On the mean nearest-neighbour distance, linear thermal expansion coefficient at 300 K and entropy at 298 K of crystals with the Heusler structure that contain gold

The following table lists 11 crystals with the Heusler structure that contain gold together with their mean nearest-neighbour distance, linear thermal expansion coefficient at 300 K and entropy at 298 K, values that were obtained from PET-OMAD-S calculations carried out in UPET.

\begin{tabular}{lrrr}
\hline
crystal & mean nearest-neighbour distance (Å) & linear thermal expansion at 300 K (×10⁻⁶/K) & entropy at 298 K (J/(K·mol of atoms)) \\
\hline
Li2AgAu & 2.66 & 29 & 33.77 \\
LiAlAu2 & 2.69 & 19 & 36.56 \\
Zn2AgAu & 2.70 & 21 & 44.13 \\
TiAlAu2 & 2.76 & 15 & 42.87 \\
ScAlAu2 & 2.82 & 17 & 43.62 \\
MgScAu2 & 2.86 & 16 & 40.88 \\
ScInAu2 & 2.89 & 17 & 46.70 \\
HfInAu2 & 2.90 & 14 & 49.01 \\
ZrInAu2 & 2.91 & 14 & 47.77 \\
YInAu2 & 2.98 & 17 & 49.19 \\
YAu2Sn & 3.00 & 18 & 51.08 \\
\hline
\end{tabular}

In most cases, a crystal whose mean nearest-neighbour distance is larger than that of another also has the higher entropy at 298 K of the two, though some pairs depart from this pattern. An exception can be seen in MgScAu2 compared with Zn2AgAu, since MgScAu2 has a larger mean nearest-neighbour distance (2.86 Å as opposed to 2.70 Å) but a lower entropy at 298 K (40.88 J/(K·mol of atoms) as opposed to 44.13 J/(K·mol of atoms)). The largest mean nearest-neighbour distance in the table is found for YAu2Sn, namely 3.00 Å, and the smallest for Li2AgAu, namely 2.66 Å.